For 6 crystals of two elements, I calculated the mean nearest-neighbour distance, formation energy and density of states near the Fermi level with rev-vdW-DF2 in VASP. The results are in the table below.

```
crystal,mean nearest-neighbour distance (Å),formation energy (eV/atom),DOS within 0.2 eV of the Fermi level (states/eV per atom)
TaC (R3m),2.09,0.047,0.35
MoN (I4/mmm),2.08,-0.323,0.46
Pb3C5 (Cm),1.73,1.306,0.22
CoRh (WC type),2.58,0.067,1.25
CuO2 (Fmmm),1.82,-0.021,0.67
RuSe4 (C2/m),2.45,-0.159,0.32
```

At 1.306 eV/atom, the formation energy of Pb3C5 is the highest in the table. That of MoN, at -0.323 eV/atom, is the lowest. As far as this table shows, the formation energy gives no clear indication of the density of states near the Fermi level.